# Longitudinal speed of sound and elastic constant C13 for a set of crystals of space group I4/mmm that contain gold

The table lists longitudinal speed of sound and elastic constant C13 for 6 crystals of space group I4/mmm that contain gold. All values were obtained from EAM calculations in LAMMPS.

| crystal | longitudinal speed of sound (km/s) | C13 (GPa) |
|---|---|---|
| Ag5Au4 | 3.4 | 111.39 |
| Cu2AgAu | 3.7 | 122.72 |
| Ta8Au | 3.9 | 146.90 |
| TiAu8 | 3.3 | 147.21 |
| Au8Pt | 3.2 | 158.36 |
| Cu3Au5 | 4.0 | 201.81 |

Across these crystals, elastic constant C13 does not follow longitudinal speed of sound in any evident way. We find the lowest elastic constant C13 for Ag5Au4, 111.39 GPa, and the highest for Cu3Au5, 201.81 GPa.